The table lists the defect formation energy, maximum shift of a host atom and outward shift of the neighbours of 8 point defects in crystals that contain nitrogen, calculated with PET-OMat-S in UPET.

\begin{tabular}{lrrrrr}
\hline
crystal & crystal structure & defect & defect formation energy (eV) & max. shift of a host atom (Å) & mean outward shift of neighbours (Å) \\
\hline
Zr6CN3 & R3 & N vacancy (site 2 of 3), cell of 29 atoms & 3.7 & 0.083 & 0.067 \\
GaInN2 & R3m & Ga-on-In antisite, cell of 28 atoms & -1.3 & 0.168 & -0.156 \\
AlGa2N3 & P3m1 & Al-on-Ga antisite (site 1 of 4), cell of 48 atoms & -1.9 & 0.061 & -0.051 \\
ScInN2 & C2/m & N vacancy (next to 4 In and 2 Sc), cell of 23 atoms & 1.5 & 0.190 & -0.011 \\
W2MoN3 & P-6m2 & Mo vacancy, cell of 23 atoms & -1.2 & 0.096 & 0.013 \\
Ga5InN6 & Cm & N vacancy (site 2 of 6), cell of 35 atoms & 2.8 & 0.026 & 0.007 \\
Sc3In2N5 & C2/m & In-on-Sc antisite (site 2 of 2), cell of 30 atoms & 4.6 & 0.054 & 0.047 \\
TaWN2 & Pmm2 & Ta vacancy, cell of 31 atoms & 0.7 & 0.113 & 0.063 \\
\hline
\end{tabular}

As a tendency, crystals with a higher defect formation energy also showed a larger outward shift of the neighbours. This did not hold for the N vacancy in ScInN2 and the Mo vacancy in W2MoN3. The N vacancy in ScInN2 had a higher defect formation energy (1.5 eV, against -1.2 eV for the Mo vacancy in W2MoN3), and yet its outward shift of the neighbours was smaller: -0.011 Å against 0.013 Å. At the top of the range in outward shift of the neighbours stood the N vacancy in Zr6CN3 with 0.067 Å, and at the bottom the Ga-on-In antisite in GaInN2 with -0.156 Å. For the crystals that contain gallium, 3 in all, the mean outward shift of the neighbours came to -0.067 Å. The others averaged 0.036 Å.

We considered neutral defects only, and their energies refer to the pure elements as the source and sink of atoms.